# Status of the defect formation energy and outward shift of the neighbours calculations for oxygen vacancies

So far I have finished 9 oxygen vacancies. The table shows their defect formation energy and outward shift of the neighbours, all calculated with SevenNet-l3i5 in SevenNet.

| crystal | crystal structure | defect | defect formation energy (eV) | mean outward shift of neighbours (Å) |
|---|---|---|---|---|
| Ba3HfTi2O9 | Cmm2 | O vacancy (next to 2 Hf), cell of 29 atoms | 6.516 | 0.069 |
| Ba2ZrSnO6 | P4/mmm | O vacancy (next to 2 Sn), cell of 29 atoms | 4.303 | -0.033 |
| Zr2SiGeO8 | I-4 | O vacancy (next to 1 Ge), cell of 23 atoms | 3.651 | -0.336 |
| Ba2TiRuO6 | P4/mmm | O vacancy (next to 2 Ru), cell of 39 atoms | 3.437 | -0.050 |
| AlGaO3 | Cm | O vacancy (site 4 of 6), cell of 29 atoms | 6.691 | -0.052 |
| Bi13O20 | I23 | O vacancy (3-fold site), cell of 32 atoms | 0.068 | 0.424 |
| TeO2 | P4_32_12 | O vacancy, cell of 23 atoms | 0.956 | -0.260 |
| Al2GaInO6 | Cm | O vacancy (next to 1 Al and 2 Ga), cell of 29 atoms | 4.494 | -0.069 |
| TiSiO4 | F-43m | O vacancy, cell of 23 atoms | 5.759 | -0.232 |

Of the crystals in the table, the O vacancy in Bi13O20 has the largest outward shift of the neighbours (0.424 Å) and the O vacancy in Zr2SiGeO8 the smallest outward shift of the neighbours (-0.336 Å). As far as these results go, there is no clear link between defect formation energy and outward shift of the neighbours.

I treat the defects as neutral, with energies for atoms exchanged with the pure elements.